The data set covers 15 crystals of space group P-6m2 that contain carbon. For each of them it gives the elastic constant C11 and transverse speed of sound, calculated with PET-MAD-S 1.6 using UPET.

```
crystal	C11 (GPa)	transverse speed of sound (km/s)
Ti4InSnC2	244.7	3.8
TiNbAlC	312.9	4.8
Hf6AlSiC4	315.8	3.2
Nb3VC2N2	325.0	3.6
ZrNbRuC	351.7	2.9
AlW6SiC4	369.1	2.9
NbVRuC	382.1	2.9
AlRuWC	394.5	3.1
Ta4NbC5	404.5	2.8
TiRuWC	426.9	3.0
NbRuMoC	430.1	3.3
TaRuWC	451.3	2.8
TaW2CN2	487.6	3.3
TaMoC2	490.5	3.8
Ta2NbCN2	510.8	3.8
```

Of all entries, Ta2NbCN2 has the highest elastic constant C11 (510.8 GPa) and Ti4InSnC2 the lowest (244.7 GPa). Between transverse speed of sound and elastic constant C11 there is no evident trend across the listed crystals. For the crystals that contain tantalum, 5 in number, the mean elastic constant C11 is 468.9 GPa. The rest come to 355.3 GPa.